**Computed maximum atomic spin moment and band gap on the k-point mesh of crystals that contain sodium**

Calculations with r2SCAN, performed in VASP, yield the maximum atomic spin moment and band gap on the k-point mesh of the 8 crystals that contain sodium listed below. The structures used here are those obtained earlier by relaxation with PBE+U. Gaps under 0.1 eV are given as zero. The mean atomic mass is determined by the formula alone and requires no calculation.

<table>
<tr><th>crystal</th><th>max. spin moment of an atom (μB)</th><th>mean atomic mass (u)</th><th>gap on the k-point mesh (eV)</th></tr>
<tr><td>NaVPO4 (C2/c)</td><td>2.6</td><td>24.13</td><td>2.0</td></tr>
<tr><td>NaLiMn3O7 (Fmmm)</td><td>2.9</td><td>25.56</td><td>1.3</td></tr>
<tr><td>Na2Co2B2O7 (P-31c)</td><td>3.0</td><td>22.88</td><td>0.4</td></tr>
<tr><td>NaYCr2O6 (Pmn2_1)</td><td>2.1</td><td>31.19</td><td>0.1</td></tr>
<tr><td>Na2NiCuF6 (P4mm)</td><td>1.8</td><td>28.22</td><td>0.0</td></tr>
<tr><td>NaCr2IO6 (I4/mmm)</td><td>3.9</td><td>34.99</td><td>0.0</td></tr>
<tr><td>Na2TiCr2O7 (Fmmm)</td><td>2.3</td><td>25.82</td><td>0.0</td></tr>
<tr><td>NaFeAgO2 (Cmc2_1)</td><td>3.6</td><td>43.74</td><td>0.0</td></tr>
</table>

The 3 crystals that contain chromium have a mean band gap on the k-point mesh of 0.0 eV. For the remaining crystals the mean is 0.7 eV. A larger band gap on the k-point mesh goes, as a rule, with a lower mean atomic mass. A counterexample is provided by NaYCr2O6 and Na2TiCr2O7. The band gap on the k-point mesh is 0.1 eV for NaYCr2O6 and 0.0 eV for Na2TiCr2O7, so that of NaYCr2O6 is larger. The mean atomic mass is 31.19 u for NaYCr2O6 and 25.82 u for Na2TiCr2O7, so that of NaYCr2O6 is higher.